This table gives the volume per atom and density of 11 crystals that contain tellurium. The values come from PBEsol calculations run in VASP 6.6.1. The mean atomic mass follows directly from the formula of each crystal.

| crystal | volume per atom (Å³) | density (g/cm³) | mean atomic mass (u) |
|---|---|---|---|
| Hg4Te2SeS (Pmm2) | 30.81 | 7.9 | 146 |
| CdPbTe2 (Imma) | 30.16 | 7.9 | 144 |
| Pb6Te2SeS3 (P3m1) | 35.48 | 6.5 | 139 |
| PrSbTe (P4/nmm) | 28.30 | 7.6 | 130 |
| PdTe (P4_2/m) | 23.64 | 8.2 | 117 |
| ZnIn2Te4 (I-42m) | 32.97 | 5.8 | 115 |
| CoTe2 (CdI2 type) | 21.52 | 8.1 | 105 |
| NaSbTe2 (P3m1) | 38.11 | 4.4 | 100 |
| Mg3ZnTe4 (Cm) | 32.00 | 4.2 | 81 |
| LiScTeSe (R3m) | 28.23 | 3.8 | 65 |
| Mg2Zn3TeS4 (R3m) | 22.23 | 3.7 | 50 |

A higher mean atomic mass tends to go with a higher density. The rule does not hold for every pair. Pb6Te2SeS3 and CoTe2 go against this tendency. Pb6Te2SeS3 has the higher mean atomic mass of the two (139 u against 105 u). Yet its density is lower (6.5 g/cm³ against 8.1 g/cm³). The lower density of Pb6Te2SeS3 comes from the room its atoms take up. Its volume per atom is 35.48 Å³, against 21.52 Å³ for CoTe2. The heavier atoms of Pb6Te2SeS3 do not offset this. Density is mass over volume, so this is the entire reason. The comparison of Hg4Te2SeS with PdTe gives another counterexample. For mean atomic mass, the values are 146 u for Hg4Te2SeS and 117 u for PdTe, so the mean atomic mass of Hg4Te2SeS is higher. For density, the values are 7.9 g/cm³ for Hg4Te2SeS and 8.2 g/cm³ for PdTe, so the density of Hg4Te2SeS is lower. Heavier atoms would raise the density of Hg4Te2SeS. A larger volume per atom lowers it again. The volume per atom is 30.81 Å³ for Hg4Te2SeS and 23.64 Å³ for PdTe. The volume wins, and Hg4Te2SeS is the less dense of the two. PdTe and ZnIn2Te4 agree closely in mean atomic mass, with 117 u and 115 u. They differ clearly in density, with 8.2 g/cm³ and 5.8 g/cm³.